For each of the 8 point defects in crystals that contain sulfur below, the maximum gap near the Fermi level and change in volume per atom were calculated with r2SCAN, using the unnamed plane-wave code.

```
crystal     crystal structure                      defect  max. gap near the Fermi level (eV)  change in volume (%)
GaCdSbS                   R3m  Pb-doped, cell of 28 atoms                                0.29                 3.150
Mg2InAgS4               I-42m                      25% Bi                                0.34                 8.900
CsAg3S2                  C2/m  Cl-doped, cell of 36 atoms                                0.41                 0.586
Li2In2SeS3                 C2                     16.7% P                                1.03                 1.323
AlAgS2                   P3m1                      25% Se                                1.73                 4.053
ZnS                    P6_3mc                    4.17% Hg                                2.43                 1.220
BeS               zinc blende                    6.25% Br                                3.16                 1.489
Na2PS3                   C2/m   K-doped, cell of 36 atoms                                3.19                 2.861
```

Knowing the change in volume per atom of a crystal in this set gives little indication of its maximum gap near the Fermi level.